Crystals that contain silicon: maximum zone-centre phonon frequency without LO shift, transverse speed of sound, volume per atom and minimum optical phonon frequency

Listed below are the maximum zone-centre phonon frequency without LO shift, transverse speed of sound, volume per atom and minimum optical phonon frequency of 19 crystals that contain silicon. The numbers come from calculations with MACE-MPA-0+D3(BJ) as the method and MACE 0.3.16 as the code.

```
crystal             max. phonon at Γ, no LO shift (cm⁻¹)  transverse speed of sound (km/s)  volume per atom (Å³)  min. optical phonon at Γ (cm⁻¹)
SnSiO4 (C222_1)                                      979                               1.9                  16.0                               67
MgSiO3 (C2/m)                                        973                               4.3                   9.2                              165
Y2SiGeO7 (Cm)                                        969                               3.4                  13.7                               96
ZnSiO3 (Amm2)                                        960                               3.5                  13.2                               72
Mg2TiSiO6 (Cm)                                       893                               4.1                   9.9                              137
Hf3Si3N8 (Pm)                                        865                               2.2                  13.1                               54
ZnGa6SiN8 (Pm)                                       858                               4.1                  11.2                              100
TiSiO4 (Cmmm)                                        853                               6.1                   9.1                              180
SiGe2SnO8 (Cmmm)                                     839                               4.7                   9.8                              155
Ba2SiGeN4 (I-4)                                      836                               2.8                  15.0                               95
Hf2SiGeO8 (I-4)                                      820                               3.6                  10.1                              135
Zr3Si3N8 (P-6)                                       816                               1.9                  13.1                             -251
Cd2SiGeN4 (I-4)                                      799                               3.2                  12.5                              105
Mg4SiSnO8 (F-43m)                                    775                               4.5                  10.6                              167
Hf5SiN8 (R-3m)                                       746                               3.0                  12.1                               51
Si4BiSb3O14 (R-3m)                                   701                               3.6                  10.7                             -195
W2MoSi6 (C222)                                       453                               4.8                  13.1                              135
CuSiBiS (R3m)                                        432                               1.8                  22.5                               45
Ag2HgSiTe4 (I-42m)                                   318                               1.3                  31.1                               24
```

The volume per atom spans from 9.1 Å³ for TiSiO4 to 31.1 Å³ for Ag2HgSiTe4. Crystals with a higher transverse speed of sound tend to have a smaller volume per atom. W2MoSi6 and Hf2SiGeO8 go against this tendency: W2MoSi6 has the higher transverse speed of sound (4.8 km/s against 3.6 km/s), yet its volume per atom is larger, 13.1 Å³ against 10.1 Å³. In the phonon table, negative frequencies stand for imaginary ones. An imaginary frequency means that the structure is not stable in this form.